The table lists band gaps for 11 crystals of three elements, calculated with r2SCAN in the unnamed code. The mean atomic mass is not calculated but follows from the formula.

```
crystal          structure  mean atomic mass (u)  band gap (eV)
Tl4HgI6             P4/mnc                 161.8            1.6
EuPtGe3               I4mm                 113.0            0.0
SrPd2As2            I4/mmm                  90.1            0.0
CsPbCl3               Amm2                  89.3            2.7
GdRu2Si2            I4/mmm                  83.1            0.0
Ga5CuSe8             P-42m                  74.6            0.8
B2SbAs               P-4m2                  54.6            0.9
Ga3InN4              P-4m2                  47.5            1.2
V2AlC             P6_3/mmc                  35.2            0.0
Ti3AlC2           P6_3/mmc                  32.4            0.0
KMgF3     cubic perovskite                  24.1            8.2
```

The mean atomic mass does not follow the band gap in any clear way here.